We use SIESTA to calculate, with LDA, the maximum atomic spin moment and gap between filled and empty levels of 13 point defects in crystals that contain zinc. The table collects the results. r2SCAN supplies the relaxed structures on which these calculations rest.

```
crystal     crystal structure                                      defect  max. spin moment of an atom (μB)  gap between filled and empty levels (eV)
Mg3ZnGe2O8               R-3m                  In-doped, cell of 28 atoms                             0.185                                      0.00
Mg4Zn3O7                  R3m                                    8.33% Ag                             0.376                                      0.05
ZnS                  wurtzite                   V-doped, cell of 48 atoms                             2.655                                      0.00
Mg4ZnCdO6                  Cm  Mg vacancy (site 1 of 4), cell of 35 atoms                             0.422                                      0.00
ZnI2                        –            S-doped, sheet, cell of 36 atoms                             0.632                                      0.22
ZnWO4                    P2/c                   N-doped, cell of 24 atoms                             0.583                                      0.15
Ba2ZnMoO6               Fm-3m                Mo vacancy, cell of 39 atoms                             0.219                                      0.00
ZnN6                       C2                Zn vacancy, cell of 27 atoms                             0.238                                      0.08
MgZnCdO3               P2_1/m                  Cu-doped, cell of 24 atoms                             0.510                                      0.29
ZnGa2S4                   I-4                   N-doped, cell of 35 atoms                             0.700                                      0.21
ScZn3GaO6                 R3m  Zn vacancy (site 3 of 3), cell of 32 atoms                             0.427                                      0.00
Rb2ZnNiCl6              P-3m1                  Ba-doped, cell of 30 atoms                             1.253                                      0.00
MgZn2CdO4                Amm2                  Ag-doped, cell of 32 atoms                             0.298                                      0.20
```

The maximum atomic spin moment does not follow the gap between filled and empty levels in any clear way across these crystals.